I calculated the volume per atom and density of 17 crystals of space group Imm2 with PBE, using Quantum ESPRESSO 7.5, and the values are collected in the table below.

```
crystal       volume per atom (Å³)  density (g/cm³)
In5Sb2As3                    32.19            5.377
AlIn2Sb2As                   31.77            5.010
GaIn2Sb2P                    30.64            5.183
Cd3Se2S                      28.54            5.113
AlIn4P5                      25.14            4.235
TaNbBi2                      23.25           12.354
Ga5AsP4                      21.39            4.250
Hf3Ti                        21.33           11.351
MgZnPbS3                     20.82            5.224
Ga3In2As3N2                  20.23            5.677
Nb3AsP2                      16.57            6.939
Ti4Al7Co                     15.36            3.957
Ge2N2O                       14.27            4.404
CoNi2Ru2Si10                 13.94            5.235
CoCu3Ag                      12.95            9.167
Zr3HfC2N2                    12.48            8.383
Si3Ge3N8                      9.32            5.270
```

I get the highest density for TaNbBi2 (12.354 g/cm³) and the lowest density for Ti4Al7Co (3.957 g/cm³). In this table, density does not follow volume per atom in any consistent direction. If you take the mean atomic mass in u and divide by the volume per atom in Å³, then multiply by 1.6605, you get the density in g/cm³.